### Computed maximum atomic spin moment and lattice parameter c of crystals of space group P-3c1

This entry collects maximum atomic spin moment and lattice parameter c of 11 crystals of space group P-3c1, each obtained with PBE+U in VASP.

| crystal | max. spin moment of an atom (μB) | c (Å) |
|---|---|---|
| Nb2Mn2Fe2O9 | 4.60 | 14.550 |
| Ta2Mn2Fe2O9 | 4.59 | 14.286 |
| Nb2Mn2Zn2O9 | 4.58 | 14.625 |
| Ta2Mn2Ni2O9 | 4.58 | 14.171 |
| V2Mn2Fe2O9 | 4.56 | 14.128 |
| Zn2Fe2Ir2O9 | 4.22 | 13.848 |
| Mg2Nb2Co2O9 | 2.72 | 14.166 |
| Nb2Co4O9 | 2.70 | 14.269 |
| Mg2Co2Ir2O9 | 2.44 | 13.961 |
| CaV2Si2O8 | 1.88 | 15.356 |
| Ta2Cd2Ni2O9 | 1.80 | 14.917 |

- Sorting by lattice parameter c does not bring the maximum atomic spin moments into any clear order.
- The maximum atomic spin moment does not change in one direction through V2Mn2Fe2O9 4.56 μB, Nb2Mn2Fe2O9 4.60 μB, Ta2Mn2Fe2O9 4.59 μB, although only a single element descends its group.
- A close lattice parameter c, 14.171 Å against 14.166 Å, does not give Ta2Mn2Ni2O9 and Mg2Nb2Co2O9 a close maximum atomic spin moment, which is 4.58 μB against 2.72 μB.
- Nb2Mn2Fe2O9 has the largest maximum atomic spin moment in the table (4.60 μB), and Ta2Cd2Ni2O9 has the smallest maximum atomic spin moment (1.80 μB).